I ran MACE-MPA-0 calculations in MACE for 17 crystals that contain bismuth, and the table gives their volume per atom and density. The mean atomic mass column is derived from the formulas, not from the calculations.

```
crystal     structure  volume per atom (Å³)  density (g/cm³)  mean atomic mass (u)
Na2VBiO6           R3                 12.46            5.357                    40
Ga6BiSbAs4     Pmn2_1                 26.18            5.543                    87
Sr2AlBiO6       Fm-3m                 13.16            6.401                    51
CsLiBi2O6          R3                 15.69            6.918                    65
Mn4Bi3As        P-6m2                 21.49            8.901                   115
Ga2BiP            R3m                 26.76            5.886                    95
Sr2TaBiO6      P2_1/c                 15.25            7.200                    66
KZr2BiO6        Fm-3m                 14.56            6.003                    53
YAl2BiO6          R32                 10.84            6.859                    45
BiSbSe3          Immm                 27.67            6.814                   114
AlIn2Bi3         P3m1                 37.25            6.565                   147
KSrHfBiO6       F-43m                 14.60            6.942                    61
NiBi        NiAs type                 19.94           11.145                   134
Ca4Bi2O        I4/mmm                 27.40            5.144                    85
In3BiAsP           Pm                 31.78            5.743                   110
ScAlBi2O6        C2/m                 13.04            7.459                    59
GaBiO3             Cm                 13.75            7.889                    65
```

Of the crystals in the table, NiBi has the highest density, at 11.145 g/cm³, and Ca4Bi2O has the lowest density, at 5.144 g/cm³. I see no clear connection between the volume per atom and the density of these crystals. Mean atomic mass in u, divided by volume per atom in Å³ and multiplied by 1.6605, gives the density in g/cm³.